Below are 9 crystals of space group R3m that contain oxygen. Their net spin moment per atom, degree of spin polarisation near the Fermi level and density of states near the Fermi level come from calculations with PBEsol in GPAW. The mean atomic mass follows from the formula alone. It is not a result of the calculations.

| crystal | net moment per atom (μB) | mean atomic mass (u) | degree of spin polarisation (%) | DOS within 0.2 eV of the Fermi level (states/eV per atom) |
|---|---|---|---|---|
| MnFeSO | 1.76 | 39.7 | 35.63 | 0.855 |
| CdFeSO | 0.93 | 54.1 | 53.51 | 0.690 |
| MnAsO3 | 0.80 | 35.6 | 99.99 | 0.150 |
| HfFeNO | 0.75 | 66.1 | 99.98 | 0.499 |
| Fe2BiPO6 | 0.60 | 44.8 | 99.00 | 0.371 |
| InFeO3 | 0.54 | 43.7 | 54.06 | 0.487 |
| ScFeO3 | 0.50 | 29.8 | 64.42 | 0.526 |
| VBiO3 | 0.39 | 61.6 | 93.00 | 0.617 |
| Co3Sn2SeO | 0.14 | 72.7 | 65.55 | 0.451 |

In most cases, a higher density of states near the Fermi level goes with a lower degree of spin polarisation near the Fermi level. There may be exceptions. Compare VBiO3 with InFeO3. The density of states near the Fermi level is higher for VBiO3 (0.617 states/eV per atom) than for InFeO3 (0.487 states/eV per atom). But the degree of spin polarisation near the Fermi level of VBiO3 (93.00 %) is higher than that of InFeO3 (54.06 %). MnAsO3 has the highest degree of spin polarisation near the Fermi level in the table, at 99.99 %. MnFeSO has the lowest degree of spin polarisation near the Fermi level, at 35.63 %. Not all of these crystals may be possible to make. Calculations like these cannot tell. Some exist only on paper.